The minimum direct gap and ionisation energy given here for 12 single layers come from PBE0@PBE calculations in GPAW. Geometries come from a prior relaxation with PBEsol.

\begin{tabular}{lrr}
\hline
crystal & minimum direct gap (eV) & ionisation energy (eV) \\
\hline
AlBP2 & 3.1 & 5.981 \\
NbSeSI2 & 3.0 & 5.856 \\
CdBr2 & 5.3 & 8.402 \\
NaAlI4 & 3.6 & 6.891 \\
PbBr2 & 4.8 & 7.899 \\
Al6Se5S & 3.5 & 6.799 \\
Sb2Te2Se & 1.8 & 5.308 \\
CdI2 & 4.4 & 7.287 \\
PbI2 & 4.3 & 7.141 \\
PbCl2 & 5.4 & 8.287 \\
BN & 6.8 & 7.000 \\
CdF2 & 6.7 & 10.784 \\
\hline
\end{tabular}

BN has the largest minimum direct gap in the table (6.8 eV), Sb2Te2Se the smallest minimum direct gap (1.8 eV). Ionisation energy and minimum direct gap tend to rise together: a higher ionisation energy mostly means a larger minimum direct gap. CdBr2 is an exception: its ionisation energy is higher than that of BN (8.402 eV against 7.000 eV), yet its minimum direct gap is smaller (5.3 eV against 6.8 eV). Of the crystals, 3 contain selenium. Their mean minimum direct gap is 2.8 eV, against 4.9 eV for the rest. NaAlI4 and BN are close in ionisation energy, at 6.891 eV and 7.000 eV, yet far apart in minimum direct gap, at 3.6 eV and 6.8 eV.